# Crystals that contain silicon: minimum direct gaps

Calculated minimum direct gaps of 10 crystals that contain silicon are given below. Method: HSE06+D3(BJ). Program: VASP 6.6.1. All crystal structures come from a prior relaxation with r2SCAN+D3(BJ). Mean atomic mass is fixed by the formula and is not a calculated quantity.

```
crystal,structure,mean atomic mass (u),minimum direct gap (eV)
SiCN2,Pmn2_1,17.0,3.7
SiO2,CdI2 type,20.0,8.6
Si3GeO8,I-42m,23.7,6.3
SiP,R-3m,29.5,2.7
SiS2,CdI2 type,30.7,2.9
SiS2,Ibam,30.7,4.3
Si3GeS8,I-42m,34.4,2.6
SiSeS,P2/m,46.4,1.6
SiSe2,CdI2 type,62.0,1.9
SiTe2,Ibam,94.4,1.0
```

The minimum direct gap of SiO2, 8.6 eV, is the largest in the table. That of SiTe2, 1.0 eV, is the smallest. As a tendency, mean atomic mass is lower in crystals whose minimum direct gap is larger. The tendency does not hold for Si3GeO8 and SiCN2. Although the minimum direct gap of Si3GeO8 (6.3 eV) is larger than that of SiCN2 (3.7 eV), its mean atomic mass (23.7 u) is higher than that of SiCN2 (17.0 u).